# Calculated lattice parameter b and lattice parameter a for crystals of space group P2

rev-vdW-DF2 calculations in CP2K gave the lattice parameter b and lattice parameter a listed here for 9 crystals of space group P2.

```
crystal      b (Å)  a (Å)
ZrHfCl8      7.362   6.18
ZrPt2SnS8    7.154   6.04
ZrMo2SnS8    7.230   5.73
ZrTi2SnS8    7.167   5.73
ZrTa2SnS8    7.392   5.70
HfTa2Si2Ge4  6.834   4.98
HfNbVSi6     6.601   4.77
GeSn3O8      5.743   4.70
Ge3SnO8      5.530   4.49
```

On the whole, the lattice parameter b is larger where the lattice parameter a is larger. Not all crystals follow this. ZrPt2SnS8 has a larger lattice parameter a than ZrTa2SnS8 (6.04 Å against 5.70 Å) but a smaller lattice parameter b (7.154 Å against 7.392 Å). Crystals that contain zirconium (5 in the table) average 5.88 Å in lattice parameter a, the rest 4.74 Å.